Results on degree of spin polarisation near the Fermi level and density of states near the Fermi level for crystals that contain copper

For 8 crystals that contain copper, degree of spin polarisation near the Fermi level and density of states near the Fermi level were calculated with VASP 6.6.1 at the rSCAN level, and the results are collected below. Before these calculations, all structures were relaxed with PBEsol. The mean atomic mass is not a calculated result but follows from the formula.

```
crystal,mean atomic mass (u),degree of spin polarisation (%),DOS within 0.2 eV of the Fermi level (states/eV per atom)
CuWPb2O6 (Fm-3m),75.78,100.0,0.21
Ba2CuWO6 (Fm-3m),61.80,100.0,0.21
Co3Cu (P-6m2),60.09,69.7,0.88
CoCuPt2 (R3m),128.16,43.2,0.66
CoCu2Sn (Heusler),76.18,68.0,0.87
FeCuSi2 (Pmn2_1),43.89,95.1,0.18
NiCu2Ag (R-3m),73.41,26.4,0.48
CdCuO2 (P3m1),51.99,77.7,0.45
```

For the rest of the table the mean degree of spin polarisation near the Fermi level is 60.5 %, whereas the 3 crystals that contain oxygen average 92.6 %. Looking across the table, degree of spin polarisation near the Fermi level tends to fall as density of states near the Fermi level rises, although the trend is not strict. The trend does not hold for Co3Cu and NiCu2Ag. Although Co3Cu has the higher density of states near the Fermi level (0.88 states/eV per atom against 0.48 states/eV per atom), its degree of spin polarisation near the Fermi level is higher: 69.7 % against 26.4 %.